This table covers 11 films that contain germanium and gives density of states near the Fermi level and work function for each. The values come from PBE calculations run in CP2K. All crystal structures had been relaxed with PBEsol before these calculations.

| crystal | crystal structure | film | DOS within 0.2 eV of the Fermi level (states/eV per atom) | work function (eV) |
|---|---|---|---|---|
| SrNi2Ge2(101) | I4/mmm | 11.5 Å | 0.67 | 4.460 |
| ZrGe2(010) | Cmcm | 14.9 Å | 0.32 | 4.197 |
| Ba2Si3Ge(010) | Imm2 | 9.4 Å | 0.40 | 2.829 |
| W3Si4Ge2(001) | C2/m | 18.0 Å | 0.39 | 4.121 |
| NiRuGe4(11-20) | R-3m | 4.1 Å | 0.46 | 4.567 |
| RhGe(001) | P2_13 | 12.1 Å | 0.52 | 4.479 |
| Ta3Si2Ge4(001) | C222 | 20.0 Å | 0.55 | 4.518 |
| MoGe2(100) | Pnma | 6.3 Å | 0.63 | 4.738 |
| Pd2SiGe(100) | Pmn2_1 | 5.2 Å | 0.40 | 4.545 |
| NiPtGe2(010) | Pmc2_1 | 17.9 Å | 0.44 | 4.580 |
| Hf3Ge2(100) | P4/mbm | 3.6 Å | 1.30 | 4.034 |

The highest density of states near the Fermi level belongs to Hf3Ge2(100) (1.30 states/eV per atom), and the lowest density of states near the Fermi level to ZrGe2(010) (0.32 states/eV per atom). Here the density of states near the Fermi level of a crystal does not help to predict its work function.